## Ionisation energy, band gap and electron affinity of single layers that contain selenium

Each of the 9 single layers that contain selenium in the table was calculated with r2SCAN in VASP, and the columns give the ionisation energy, band gap and electron affinity that came out. The crystal structures were relaxed beforehand with PBEsol, a different method from the one used for these values.

| crystal | ionisation energy (eV) | band gap (eV) | electron affinity (eV) |
|---|---|---|---|
| Pt2Se3S | 6.11 | 1.69 | 4.41 |
| Ga2In4TeSe5 | 5.72 | 1.59 | 4.13 |
| Sc2ZnSe4 | 5.57 | 1.33 | 4.24 |
| Zr2Se3S | 6.74 | 1.17 | 5.57 |
| HfSn3Se2S6 | 6.70 | 0.93 | 5.77 |
| Hf2Se3S | 5.91 | 0.88 | 5.03 |
| Ti2Se3S | 6.35 | 0.67 | 5.68 |
| Zr2TeSeS2 | 5.59 | 0.47 | 5.12 |
| ZrPtSe4 | 5.24 | 0.31 | 4.93 |

HfSn3Se2S6 has the largest electron affinity in the table, at 5.77 eV, and Ga2In4TeSe5 has the smallest electron affinity, at 4.13 eV. The ionisation energy and the electron affinity broadly move together here. Where the ionisation energy is higher, the electron affinity is mostly larger too. An example that breaks the trend is Pt2Se3S, which has a higher ionisation energy than Zr2TeSeS2 (6.11 eV and 5.59 eV) but an electron affinity that is smaller (4.41 eV and 5.12 eV). If we split the table into the 6 crystals that contain sulfur and the rest, the mean electron affinity comes out at 5.26 eV and 4.43 eV respectively.